# Crystals of space group I4/mmm that contain selenium: elastic constant C33, lattice parameter a and elastic constant C12

Below are the elastic constant C33, lattice parameter a and elastic constant C12 of 15 crystals of space group I4/mmm that contain selenium, all calculated in UPET 0.3.1 at the PET-OMat-S level.

| crystal | C33 (GPa) | a (Å) | C12 (GPa) |
|---|---|---|---|
| BaCu2Se2 | 95.8 | 4.0744 | 25.37 |
| BaAg2Se2 | 77.0 | 4.2502 | 25.24 |
| CdPb4Se5 | 100.9 | 4.3584 | 40.60 |
| HgPb2Te2Se | 93.7 | 4.6402 | 27.81 |
| Cd6SnSe7 | 99.2 | 4.0969 | 41.93 |
| Li6SeS2 | 77.0 | 4.0980 | 17.71 |
| SnPb2SeS2 | 119.1 | 4.2586 | 51.85 |
| MgPb2Te2Se | 81.0 | 4.5311 | 33.68 |
| HgPb4Se5 | 90.0 | 4.3539 | 39.75 |
| Na6SeS2 | 46.2 | 4.7075 | 14.43 |
| K6SeS2 | 30.6 | 5.3455 | 12.88 |
| CdPb2Te2Se | 89.7 | 4.5854 | 31.31 |
| Bi2SeO2 | 125.6 | 3.9162 | 81.37 |
| Cd4SnSe5 | 100.7 | 4.1130 | 41.55 |
| Ba2HfSe2S2 | 90.5 | 4.9844 | 28.48 |

The highest elastic constant C12 belongs to Bi2SeO2 (81.37 GPa), the lowest to K6SeS2 (12.88 GPa). Crystals with a higher elastic constant C12 mostly have a higher elastic constant C33 as well. The trend fails for MgPb2Te2Se against BaCu2Se2. With the higher elastic constant C12 (33.68 GPa against 25.37 GPa), MgPb2Te2Se has the lower elastic constant C33 (81.0 GPa against 95.8 GPa).